Change in volume per atom, substitution energy and distance to the site's neighbours of bismuth-doped crystals

Using VASP with rVV10, we computed the change in volume per atom, substitution energy and distance to the site's neighbours of 7 bismuth-doped crystals. The table gives the values.

```
crystal	crystal structure	defect	change in volume (%)	substitution energy (eV)	mean distance to neighbours (Å)
MoTe2	P6_3/mmc	Bi-doped, cell of 24 atoms	5.283	2.8	3.108
Al	fcc	Bi-doped, cell of 36 atoms	3.908	1.9	3.032
WMo3Te6Se2	P3m1	Bi-doped, cell of 36 atoms	3.315	2.8	3.007
ZrMo3Te8	Pm	Bi-doped, cell of 24 atoms	0.485	0.5	2.992
WMoTe4	P-3m1	Bi-doped, cell of 36 atoms	-0.063	1.3	2.920
Mo2TeSeS2	P3m1	Bi-doped, cell of 36 atoms	1.161	2.0	2.910
Ge4SnTe4S	R3m	Bi-doped, cell of 30 atoms	0.466	1.0	2.887
```

Of the crystals in the table, Bi-doped MoTe2 had the largest distance to the site's neighbours (3.108 Å) and Bi-doped Ge4SnTe4S the smallest distance to the site's neighbours (2.887 Å). In most cases, the crystals with the larger change in volume per atom also showed the larger distance to the site's neighbours. Bi-doped Mo2TeSeS2 and Bi-doped ZrMo3Te8 went against the tendency. The change in volume per atom was larger for Bi-doped Mo2TeSeS2 (1.161 %) than for Bi-doped ZrMo3Te8 (0.485 %), while the distance to the site's neighbours of Bi-doped Mo2TeSeS2 (2.910 Å) was smaller than that of Bi-doped ZrMo3Te8 (2.992 Å).

Defect energies are for neutral defects, with atoms exchanged with the pure elements.